Computed density of states near the Fermi level, shear modulus and bulk modulus of elemental crystals

We calculated density of states near the Fermi level, shear modulus and bulk modulus for 10 elemental crystals. The method was PBEsol. The program was VASP. The results are listed below.

| crystal | structure | DOS within 0.2 eV of the Fermi level (states/eV per atom) | shear modulus (GPa) | bulk modulus (GPa) |
|---|---|---|---|---|
| Rh | R-3m | 1.49 | 139.05 | 296 |
| Mg | P6_3/mmc | 0.43 | 18.93 | 37 |
| Ir | hcp | 1.15 | 159.65 | 388 |
| Cs | fcc | 1.25 | 0.83 | 2 |
| Cu | R-3m | 0.30 | 58.39 | 166 |
| Co | hcp | 0.86 | 120.75 | 243 |
| Cu | hcp | 0.32 | 57.60 | 164 |
| Be | fcc | 0.09 | 112.61 | 121 |
| Lu | fcc | 1.37 | 28.85 | 47 |
| Ag | hcp | 0.29 | 35.43 | 117 |

The densities of states near the Fermi level and the bulk moduli in this table are not clearly related. The density of states near the Fermi level ranges from 0.09 states/eV per atom for Be to 1.49 states/eV per atom for Rh.